# Calculated c-axis product of resistivity and mean free path, basal-plane Drude plasma energy and mean nearest-neighbour distance for crystals of two elements

This table covers 9 crystals of two elements. For each, the c-axis product of resistivity and mean free path, basal-plane Drude plasma energy and mean nearest-neighbour distance were computed with PBEsol. VASP 6.6.1 was used.

| crystal | c-axis product of resistivity and mean free path (×10⁻¹⁶ Ω m²) | basal-plane Drude plasma energy (eV) | mean nearest-neighbour distance (Å) |
|---|---|---|---|
| CuPt (WC type) | 12.66 | 7.717 | 2.65 |
| NbZn (P4/mmm) | 21.29 | 6.730 | 2.80 |
| AgPt5 (P4/mmm) | 11.30 | 6.691 | 2.76 |
| Cu3Pt (I4/mmm) | 8.25 | 6.234 | 2.58 |
| FeCo (P-3m1) | 4.58 | 5.892 | 2.38 |
| NiAg2 (I4/mmm) | 11.06 | 5.794 | 2.64 |
| AlAu2 (I4/mcm) | 9.10 | 5.354 | 2.67 |
| PdSe (NiAs type) | 8.14 | 4.446 | 2.62 |
| TiAg (P-3m1) | 15.40 | 2.998 | 2.80 |

Crystals with a larger mean nearest-neighbour distance mostly have a larger c-axis product of resistivity and mean free path as well. This is a tendency, not a strict rule. AgPt5 is an exception. Its mean nearest-neighbour distance is larger than that of CuPt (2.76 Å against 2.65 Å). Yet its c-axis product of resistivity and mean free path, 11.30 ×10⁻¹⁶ Ω m², is smaller than that of CuPt, 12.66 ×10⁻¹⁶ Ω m².